**Computed elastic constant C11, elastic constant C33 and shear modulus of crystals of four elements**

All values in the following table come from PET-OMat-S calculations in UPET and give the elastic constant C11, elastic constant C33 and shear modulus of 11 crystals of four elements.

```
crystal      structure  C11 (GPa)  C33 (GPa)  shear modulus (GPa)
AlGa2In3Sb6       P3m1         69         83                21.09
Mg6TeSeS4         P3m1         72         81                16.81
Al2CuAsTe2       I-4m2        101         80                28.00
AlIn2AsP2         P3m1        106        121                31.59
KEuNi2As2        P-3m1        108         59                21.42
Li5MoP2N        P4/mmm        129        307                57.95
Nb2InAsS4        P-3m1        131        142                24.24
TiNbAl3Co3       P-4m2        185        201                55.63
Mn2GaFeC        P4/mmm        295        313                80.78
Al4GaB7N12        P3m1        464        680               163.81
TaNb4C2N3        P-6m2        514        688               172.59
```

Of all the crystals in the table, TaNb4C2N3 has the highest elastic constant C11 at 514 GPa, while AlGa2In3Sb6 has the lowest at 69 GPa. On the whole, the shear modulus follows the elastic constant C11: where the elastic constant C11 is higher, the shear modulus tends to be higher too. The tendency does not hold for KEuNi2As2 and Al2CuAsTe2. Although the elastic constant C11 of KEuNi2As2 is higher (108 GPa against 101 GPa), its shear modulus is lower than that of Al2CuAsTe2 (21.42 GPa against 28.00 GPa). Splitting the table helps here: the 3 crystals that contain nitrogen reach a mean elastic constant C11 of 369 GPa, and the remaining ones 133 GPa.